Density of states near the Fermi level, density, maximum zone-centre phonon frequency without LO shift and Fermi velocity across crystals of two elements

The table lists the density of states near the Fermi level, density, maximum zone-centre phonon frequency without LO shift and Fermi velocity of 17 crystals of two elements, calculated with revPBE in SIESTA.

\begin{tabular}{lrrrr}
\hline
crystal & DOS within 0.2 eV of the Fermi level (states/eV per atom) & density (g/cm³) & max. phonon at Γ, no LO shift (cm⁻¹) & mean Fermi velocity (×10⁵ m/s) \\
\hline
Al2Cu (CdI2 type) & 0.250 & 4.4 & 344 & 10.365 \\
AlCu (CsCl type) & 0.356 & 5.5 & 252 & 9.050 \\
Li3Au (Fm-3m) & 0.334 & 5.7 & 390 & 7.266 \\
NbIr3 (Cu3Au type) & 0.412 & 18.3 & 162 & 5.898 \\
ScAu2 (I4/mmm) & 0.367 & 12.8 & 183 & 5.693 \\
Al2Ni (P-3m1) & 0.431 & 4.5 & 358 & 5.619 \\
LiAl (Fd-3m) & 0.184 & 1.7 & 382 & 5.505 \\
AlRh (CsCl type) & 0.296 & 7.9 & 277 & 5.437 \\
NbRe2 (CdI2 type) & 0.844 & 15.8 & 215 & 5.054 \\
Hf2Au (I4/mmm) & 0.357 & 14.8 & 165 & 4.906 \\
Ta2Nb (CdI2 type) & 1.306 & 13.2 & 194 & 4.732 \\
CoCu2 (P-3m1) & 0.770 & 8.6 & 222 & 4.075 \\
NbV (CsCl type) & 1.907 & 7.4 & 231 & 3.847 \\
HfAu2 (I4/mmm) & 0.547 & 16.7 & 141 & 3.123 \\
PdPt (P4/mmm) & 1.938 & 16.0 & 202 & 3.121 \\
LiPd3 (Cu3Au type) & 1.049 & 9.0 & 362 & 3.010 \\
AuPd3 (Cu3Au type) & 1.271 & 13.1 & 179 & 2.815 \\
\hline
\end{tabular}

Li3Au has the highest maximum zone-centre phonon frequency without LO shift in the table (390 cm⁻¹), and HfAu2 has the lowest (141 cm⁻¹). Where the maximum zone-centre phonon frequency without LO shift is higher, the density is mostly lower.

LiPd3 runs against this: its maximum zone-centre phonon frequency without LO shift is higher than that of AlCu (362 cm⁻¹ against 252 cm⁻¹), but its density is higher (9.0 g/cm³ against 5.5 g/cm³). The maximum zone-centre phonon frequency without LO shift averages 378 cm⁻¹ over the 3 crystals that contain lithium and 223 cm⁻¹ over all others.